Table entries give the degree of spin polarisation near the Fermi level, density of states near the Fermi level and net spin moment per atom for 9 crystals of two elements. These values come from RPBE calculations carried out in VASP 6.6.1. Structural relaxation preceded these calculations and was done with PBEsol. The mean atomic mass is not a calculated result. It follows directly from the chemical formula.

```
crystal    structure  degree of spin polarisation (%)  mean atomic mass (u)  DOS within 0.2 eV of the Fermi level (states/eV per atom)  net moment per atom (μB)
CoPd            R-3m                             74.8                    83                                                       1.09                      1.07
CoTe2           Pnnm                              6.9                   105                                                       0.80                      0.12
ScFe2    cubic Laves                             22.0                    52                                                       0.71                      0.87
MnP             Pnma                             43.8                    43                                                       0.54                      0.67
MnSe       rock salt                             18.8                    67                                                       0.55                      2.22
LuFe2    cubic Laves                             17.2                    96                                                       0.87                      0.97
CrFe2          P-3m1                             17.7                    55                                                       0.98                      1.23
Ti2O3            R3m                             22.6                    29                                                       0.63                      0.16
CoCu3         P4/mmm                             56.9                    62                                                       0.71                      0.41
```

The density of states near the Fermi level and the net spin moment per atom appear to vary independently of each other within this set. With densities of states near the Fermi level of 0.54 states/eV per atom and 0.55 states/eV per atom, MnP and MnSe are close in density of states near the Fermi level. In net spin moment per atom they are far apart, at 0.67 μB and 2.22 μB. The net spin moment per atom ranges from 0.12 μB for CoTe2 to 2.22 μB for MnSe.